### Calculated minimum optical phonon frequency, maximum zone-centre phonon frequency without LO shift and density of crystals of space group I4/mmm

The table lists the minimum optical phonon frequency, maximum zone-centre phonon frequency without LO shift and density of 17 crystals of space group I4/mmm, calculated with r2SCAN in the unnamed plane-wave code.

```
crystal	min. optical phonon at Γ (cm⁻¹)	max. phonon at Γ, no LO shift (cm⁻¹)	density (g/cm³)
Pb4Bi2O	-131.9	102	10.2
CuAuSn	33.4	173	11.6
Zr2Au	86.7	217	9.9
NiPdSn	76.4	220	9.8
LaPd2As2	35.0	229	8.5
ReGe2	152.3	256	12.4
Nb2Mo3	109.5	259	9.5
Ta2Mo3	89.6	267	13.1
ThOs2Si2	96.3	398	12.8
SrAg2Si2	86.6	409	5.9
Ba2HfO4	86.2	544	7.3
Sr2VO4	126.4	568	5.3
Zr3RuN4	-99.1	573	7.7
HfTi2C3	180.5	686	7.8
Ti2N2O	207.5	777	3.3
Ca2In2O5	-321.7	946	4.8
CsO2	134.0	1208	4.0
```

As a tendency, the maximum zone-centre phonon frequency without LO shift and the density move in opposite directions. Ta2Mo3 and Zr2Au are one exception to this tendency: Ta2Mo3 has the higher maximum zone-centre phonon frequency without LO shift (267 cm⁻¹ against 217 cm⁻¹), yet its density is higher (13.1 g/cm³ against 9.9 g/cm³). Ta2Mo3 has the highest density in the set, 13.1 g/cm³, while Ti2N2O has the lowest density, 3.3 g/cm³. Negative values in the phonon table denote imaginary frequencies. An imaginary frequency shows that the structure is not stable in this form.